## Crystals that contain silicon: calculated elastic constant C44, density and volume per atom

Calculations with PET-OMAD-S in UPET 0.3.1 yielded the elastic constant C44, density and volume per atom of 12 crystals that contain silicon, which are listed below.

\begin{tabular}{lrrr}
\hline
crystal & C44 (GPa) & density (g/cm³) & volume per atom (Å³) \\
\hline
La2Sc2Si3 (P-6m2) & 0.70 & 3.833 & 27.968 \\
SiGe2Pb (P-4m2) & 31.85 & 6.092 & 25.930 \\
Si7Sn3 (R3m) & 25.58 & 3.829 & 23.969 \\
Si4Ge5Pb (I-4m2) & 18.21 & 4.930 & 22.996 \\
Si3Ge7 (R3m) & 38.29 & 4.512 & 21.814 \\
SiSn (rock salt) & 13.35 & 5.628 & 21.655 \\
Na2Zn2SiSe (P4mm) & 5.62 & 3.852 & 20.392 \\
Si9C (R3m) & 48.05 & 2.444 & 17.988 \\
HfTi2Ta2Si5 (R3m) & 97.69 & 7.741 & 16.658 \\
Si5Ge3C2 (I-4m2) & 75.01 & 3.948 & 16.080 \\
TaNb3Si2C6 (P3m1) & 42.22 & 6.368 & 12.776 \\
Si3Ge3N8 (R3) & 101.66 & 4.708 & 10.436 \\
\hline
\end{tabular}

Of all entries, Si3Ge3N8 shows the highest elastic constant C44, 101.66 GPa, and La2Sc2Si3 the lowest, 0.70 GPa. Crystals with a larger volume per atom tend to have a lower elastic constant C44. An exception is SiGe2Pb: its volume per atom (25.930 Å³) is larger than that of Na2Zn2SiSe (20.392 Å³), yet its elastic constant C44 (31.85 GPa) is higher than that of Na2Zn2SiSe (5.62 GPa).